Crystals of four elements and their band gap on the k-point mesh and net spin moment per atom

For 11 crystals of four elements we ran r2SCAN calculations in VASP. The table shows the resulting band gap on the k-point mesh and net spin moment per atom. Structure relaxation was done beforehand, using PBE+U. Gaps under 0.1 eV are given as zero. Calculations of this kind do not tell us whether all of these crystals can actually be made. Some of them exist only on paper.

| crystal | structure | gap on the k-point mesh (eV) | net moment per atom (μB) |
|---|---|---|---|
| Cs2CrNi3F12 | R-3m | 0.00 | 0.444 |
| Ca3MnRu2O9 | P1 | 0.00 | 0.665 |
| Ba3Cr2SnO9 | P6_3mc | 0.23 | 0.267 |
| RbK7Co2O6 | C2/m | 0.34 | 0.375 |
| Na4CrAuO5 | Cmcm | 0.60 | 0.273 |
| SrCr2As2O8 | P1 | 1.12 | 0.615 |
| VCo3AsO8 | C2/m | 1.15 | 0.000 |
| NaFeSe2O8 | C2/m | 1.46 | 0.416 |
| CsCoBO3 | P2_12_12_1 | 1.77 | 0.000 |
| Ca3GaFeO6 | R-3c | 1.92 | 0.000 |
| K3LiVO4 | C2/c | 1.98 | 0.111 |

On the whole, a larger band gap on the k-point mesh goes with a smaller net spin moment per atom in this table. Expect some exceptions. Not every pair follows this. For SrCr2As2O8 the band gap on the k-point mesh is 1.12 eV and the net spin moment per atom is 0.615 μB. For Ba3Cr2SnO9 they are 0.23 eV and 0.267 μB. So the larger band gap on the k-point mesh here comes with the larger net spin moment per atom. Another exception is NaFeSe2O8: it has a larger band gap on the k-point mesh than Na4CrAuO5 (1.46 eV versus 0.60 eV), but its net spin moment per atom is larger (0.416 μB versus 0.273 μB). The 3 crystals that contain cobalt have a mean net spin moment per atom of 0.125 μB. For the others the mean is 0.349 μB.